### Calculated ionisation energy, minimum direct gap and electron affinity of films with (110) faces

In this example we computed the ionisation energy, minimum direct gap and electron affinity of 11 films with (110) faces. Every calculation used HSE06 and was run in VASP. As a first step, done beforehand, the crystal structures had been relaxed with LDA.

\begin{tabular}{lrrrrr}
\hline
crystal & crystal structure & film & ionisation energy (eV) & minimum direct gap (eV) & electron affinity (eV) \\
\hline
CdO(110) & zinc blende & 7.1 Å & 6.57 & 1.741 & 4.832 \\
BeSe(110) & zinc blende & 9.0 Å & 6.53 & 3.875 & 3.515 \\
AlP(110) & zinc blende & 5.8 Å & 6.05 & 1.239 & 4.999 \\
ZnTe(110) & zinc blende & 4.2 Å & 5.79 & 3.331 & 2.460 \\
CdTe(110) & zinc blende & 6.8 Å & 5.68 & 2.364 & 3.392 \\
InCuTe2(110) & I-42d & 6.5 Å & 5.25 & 1.354 & 4.426 \\
GaAs(110) & Pa-3 & 12.2 Å & 4.92 & 0.762 & 4.158 \\
InSb(110) & zinc blende & 13.7 Å & 4.88 & 1.282 & 3.619 \\
Zn2Ge2BiAs3(110) & – & 8 Å, Bi at the surface & 4.65 & 1.167 & 4.033 \\
ScAlN2(110) & P4/mmm & 10.7 Å & 4.19 & 2.490 & 1.696 \\
ScInN2(110) & P4/mmm & 11.3 Å & 4.12 & 1.776 & 3.087 \\
\hline
\end{tabular}

Looking down the minimum direct gap column, we found the largest value for BeSe(110) (3.875 eV) and the smallest for GaAs(110) (0.762 eV). When we sorted the crystals by minimum direct gap, the electron affinity mostly went the other way: where the minimum direct gap was larger, the electron affinity was usually smaller. Not all crystals followed this. Compared with Zn2Ge2BiAs3(110), CdO(110) had a larger minimum direct gap, 1.741 eV against 1.167 eV, and still a larger electron affinity, 4.832 eV against 4.033 eV. Likewise, BeSe(110) had a larger minimum direct gap than ScAlN2(110) (3.875 eV versus 2.490 eV). Its electron affinity, however, was larger: we obtained 3.515 eV for BeSe(110) and 1.696 eV for ScAlN2(110).